This table covers 13 crystals of space group R-3m that contain sulfur. Their minimum optical phonon frequency and maximum zone-centre phonon frequency without LO shift come from r2SCAN calculations run in VASP. No calculation enters the mean atomic mass, which the formula alone fixes.

| crystal | min. optical phonon at Γ (cm⁻¹) | max. phonon at Γ, no LO shift (cm⁻¹) | mean atomic mass (u) |
|---|---|---|---|
| MgCdS2 | 62 | 388 | 50.21 |
| RbYS2 | 78 | 274 | 59.62 |
| KLuS2 | 107 | 286 | 69.55 |
| MgHgS2 | 82 | 389 | 72.25 |
| RbLaS2 | 68 | 242 | 72.12 |
| TlBiS2 | 39 | 244 | 119.37 |
| TlAsS2 | -93 | 265 | 85.86 |
| PbSnS2 | -51 | 229 | 97.51 |
| TlSbS2 | -29 | 244 | 97.56 |
| YTlS2 | 47 | 271 | 89.35 |
| Pb2SeS | 36 | 191 | 131.36 |
| Mg2SeS | 138 | 351 | 39.91 |
| Pb2TeS | 16 | 167 | 143.51 |

At 389 cm⁻¹, the maximum zone-centre phonon frequency without LO shift of MgHgS2 is the highest in the set, and at 167 cm⁻¹, that of Pb2TeS is the lowest. As the mean atomic mass increases, the maximum zone-centre phonon frequency without LO shift mostly decreases.

MgHgS2 and RbYS2 run against this tendency: MgHgS2 has the higher mean atomic mass (72.25 u against 59.62 u), yet its maximum zone-centre phonon frequency without LO shift is higher, 389 cm⁻¹ against 274 cm⁻¹. The comparison of YTlS2 with RbLaS2 gives one more exception. Although YTlS2 has the higher mean atomic mass (89.35 u against 72.12 u), its maximum zone-centre phonon frequency without LO shift is higher than that of RbLaS2 (271 cm⁻¹ against 242 cm⁻¹). A mean maximum zone-centre phonon frequency without LO shift of 376 cm⁻¹ holds for the 3 crystals that contain magnesium. The remaining ones average 241 cm⁻¹. Any negative phonon frequency listed here is an imaginary frequency, so the structure is not stable in this form.